Below are calculated mean nearest-neighbour distance, work function, density of states near the Fermi level and surface energy for 7 films with (10-10) faces. The method throughout is PBEsol, and the code is the unnamed code.

| crystal | crystal structure | film | mean nearest-neighbour distance (Å) | work function (eV) | DOS within 0.2 eV of the Fermi level (states/eV per atom) | surface energy (J/m²) |
|---|---|---|---|---|---|---|
| Hf2CN(10-10) | P-3m1 | 8.2 Å | 2.215 | 3.4 | 0.6 | 2.773 |
| Ta2N(10-10) | P-31m | 4.6 Å | 2.036 | 3.8 | 0.7 | 3.017 |
| HfRe2(10-10) | P6_3/mmc | 13.6 Å | 2.685 | 4.1 | 0.8 | 3.082 |
| CoCuSn2(10-10) | P-3m1 | 10.3 Å | 2.519 | 4.3 | 0.7 | 1.247 |
| Fe2Co3Ge(10-10) | P-3m1 | 10.3 Å | 2.356 | 4.5 | 0.7 | 2.397 |
| Ag2Pd7(10-10) | P-31m | 8.3 Å | 2.677 | 4.8 | 1.6 | 1.757 |
| Os(10-10) | hcp | 14.2 Å | 2.646 | 5.2 | 1.0 | 3.919 |

If you sort by mean nearest-neighbour distance, you will see the density of states near the Fermi level climb along with it for most of the crystals, though not for every one. Take Hf2CN(10-10) (mean nearest-neighbour distance 2.215 Å, density of states near the Fermi level 0.6 states/eV per atom) and Ta2N(10-10) (mean nearest-neighbour distance 2.036 Å, density of states near the Fermi level 0.7 states/eV per atom). The first has the larger mean nearest-neighbour distance, but its density of states near the Fermi level is lower, which goes against the trend. The mean nearest-neighbour distance ranges from 2.036 Å for Ta2N(10-10) up to 2.685 Å for HfRe2(10-10). Although HfRe2(10-10) and Ag2Pd7(10-10) are close in mean nearest-neighbour distance (2.685 Å and 2.677 Å), they are well apart in density of states near the Fermi level (0.8 states/eV per atom and 1.6 states/eV per atom).